**Results for crystals of three elements, band gap and effective hole mass**

Below are 10 crystals of three elements with their band gap and effective hole mass. The values were calculated with LAK, using VASP.

| crystal | structure | band gap (eV) | hole mass (mₑ) |
|---|---|---|---|
| HfGeO3 | R3m | 4.09 | 1.53 |
| ZrHfO4 | R-3m | 4.02 | 0.73 |
| Sn2Bi2O7 | Fd-3m | 3.35 | 3.52 |
| MgZn3S4 | Pmm2 | 3.28 | 0.52 |
| CsLuSe2 | R-3m | 2.37 | 0.48 |
| Al5Sb3As2 | I-4m2 | 1.37 | 0.23 |
| CaAl2C2 | P-3m1 | 1.34 | 0.48 |
| GaAgO2 | R-3m | 1.18 | 0.94 |
| AlIn3N4 | P3m1 | 0.81 | 0.31 |
| YScN2 | P4/mmm | 0.67 | 0.38 |

HfGeO3 has the largest band gap in the table (4.09 eV). The smallest band gap belongs to YScN2 (0.67 eV). As a tendency, a larger effective hole mass goes with a larger band gap. Not every pair follows the tendency. GaAgO2 has a larger effective hole mass than CsLuSe2 (0.94 mₑ against 0.48 mₑ), yet its band gap of 1.18 eV is smaller than the 2.37 eV of CsLuSe2. For the 3 crystals that contain aluminium, the band gap averages 1.17 eV. The remaining crystals average 2.71 eV.